We calculated the substitution energy, change in volume per atom, distance to the site's neighbours and maximum gap near the Fermi level of 10 sulfur-doped crystals with r2SCAN, using VASP, and collected the results in the table below.

| crystal | crystal structure | defect | substitution energy (eV) | change in volume (%) | mean distance to neighbours (Å) | max. gap near the Fermi level (eV) |
|---|---|---|---|---|---|---|
| Be2SiGeP4 | I-4 | S-doped, cell of 32 atoms | 0.46 | 0.0 | 2.2854 | 0.965 |
| GaB2N3 | Imm2 | S-doped, cell of 30 atoms | 4.75 | 5.1 | 1.9384 | 2.361 |
| ZrCoSb | half-Heusler | S-doped, cell of 24 atoms | 1.20 | -1.9 | 2.5617 | 1.175 |
| AlAgO2 | P6_3/mmc | S-doped, cell of 32 atoms | 4.15 | 4.2 | 2.2534 | 1.869 |
| Zn3P2 | Ia-3 | S-doped, cell of 40 atoms | -0.19 | 0.6 | 2.5661 | 0.738 |
| SiC | P6_3mc | S-doped, cell of 32 atoms | 2.94 | 3.6 | 2.2807 | 0.485 |
| Al2GaN3 | C222 | S-doped, cell of 24 atoms | 3.37 | 5.5 | 2.2587 | 2.918 |
| In2AsP | Cm | S-doped, cell of 24 atoms | 0.03 | 1.5 | 2.6664 | 0.238 |
| SrSe | rock salt | S-doped, cell of 32 atoms | -0.12 | -0.7 | 3.0845 | 2.660 |
| CsO | Immm | S-doped, cell of 32 atoms | -0.02 | 3.8 | 1.6851 | 2.051 |

For the change in volume per atom, the range runs from -1.9 % for S-doped ZrCoSb up to 5.5 % for S-doped Al2GaN3. As a rule of thumb for this table, the larger the change in volume per atom, the smaller the distance to the site's neighbours, although the trend is not strict. One exception is S-doped Al2GaN3 compared with S-doped CsO: S-doped Al2GaN3 has the larger change in volume per atom of the two (5.5 % against 3.8 %), yet its distance to the site's neighbours is larger (2.2587 Å against 1.6851 Å). The same happens with S-doped In2AsP and S-doped Be2SiGeP4. The change in volume per atom of S-doped In2AsP, at 1.5 %, is larger than the 0.0 % of S-doped Be2SiGeP4, but the distance to the site's neighbours of S-doped In2AsP is larger, at 2.6664 Å against 2.2854 Å.

For the defects, we take the neutral charge state and measure energies against the pure elements as the source and sink of atoms.